# Crystals of space group P6_3mc: bulk modulus and volume per atom

For 6 crystals of space group P6_3mc, bulk modulus and volume per atom were calculated with vdW-DF-cx using SIESTA 5.4.2. The results are given below. Mean atomic mass is given for reference and is fixed by the formula of each crystal.

\begin{tabular}{lrrr}
\hline
crystal & bulk modulus (GPa) & mean atomic mass (u) & volume per atom (Å³) \\
\hline
GaInS2 & 34.10 & 62.2 & 23.9 \\
MgS & 53.75 & 28.2 & 23.4 \\
CdS & 66.44 & 72.2 & 24.8 \\
HgS & 74.44 & 116.3 & 25.3 \\
ZnS & 75.75 & 48.7 & 19.4 \\
SiC & 218.41 & 20.0 & 10.6 \\
\hline
\end{tabular}

HgS has the largest volume per atom, at 25.3 Å³. SiC has the smallest, at 10.6 Å³. Crystals with a higher mean atomic mass tend to have a larger volume per atom as well. ZnS and MgS do not follow this tendency. ZnS has the higher mean atomic mass (48.7 u against 28.2 u), but its volume per atom is smaller (19.4 Å³ against 23.4 Å³).